The density of states near the Fermi level and defect formation energy in the following table are calculated values. They were obtained with PBE+D3(BJ) in GPAW 26.7.0 for 7 sulfur vacancies.

```
crystal,crystal structure,defect,DOS within 0.4 eV of the Fermi level (states/eV per atom),defect formation energy (eV)
TaMoTeS3,P3m1,"S vacancy (site 1 of 3), cell of 23 atoms",0.597,3.550
TaNb3S8,P2/m,"S vacancy (site 1 of 4), cell of 23 atoms",0.491,3.119
Bi4SeS,P-3m1,"S vacancy, cell of 35 atoms",0.343,1.183
ReMoSn2S8,P3m1,"S vacancy (site 1 of 8), cell of 35 atoms",0.331,1.274
TiMoS4,P-6m2,"S vacancy (next to 3 Mo), cell of 23 atoms",0.324,3.526
TaSnSe2S2,P3m1,"S vacancy (next to 3 Ta), cell of 23 atoms",0.272,3.195
NbMoS4,P-6m2,"S vacancy (next to 3 Nb), +3% biaxial strain in the (0001) plane, cell of 23 atoms",0.248,2.814
```

With 0.597 states/eV per atom, the density of states near the Fermi level of the S vacancy in TaMoTeS3 is the highest in this table. The density of states near the Fermi level of the S vacancy in NbMoS4, 0.248 states/eV per atom, is the lowest. For these crystals, knowing the defect formation energy tells you little about the density of states near the Fermi level. The defect formation energy is practically the same for the S vacancy in TaMoTeS3 (3.550 eV) and for the S vacancy in TiMoS4 (3.526 eV). Even so, the density of states near the Fermi level of the S vacancy in TaMoTeS3 is 0.597 states/eV per atom and that of the S vacancy in TiMoS4 is 0.324 states/eV per atom. Among the crystals in the table, 3 contain tantalum. Their mean density of states near the Fermi level is 0.453 states/eV per atom, compared with 0.311 states/eV per atom for all others.